Here are 8 single layers that contain phosphorus, and for each one we've got the band gap, ionisation energy and mean nearest-neighbour distance, computed with rev-vdW-DF2 using Quantum ESPRESSO.

```
crystal  band gap (eV)  ionisation energy (eV)  mean nearest-neighbour distance (Å)
FePTe3             0.0                    4.94                                 2.49
BP                 0.9                    5.24                                 1.85
PbPTe3             1.0                    5.31                                 2.61
GePbPBr            0.8                    5.40                                 2.64
Ge2PBr             1.2                    5.70                                 2.50
CdPSe3             1.3                    5.79                                 2.34
GeP                1.6                    5.80                                 2.36
P                  2.0                    6.36                                 2.27
```

Roughly speaking, crystals with a larger band gap tend to have a higher ionisation energy too. BP and GePbPBr don't follow the trend. The band gap of BP is 0.9 eV, that of GePbPBr 0.8 eV, yet BP has the lower ionisation energy: 5.24 eV against 5.40 eV. The highest ionisation energy in the table belongs to P, at 6.36 eV, and the lowest to FePTe3, at 4.94 eV.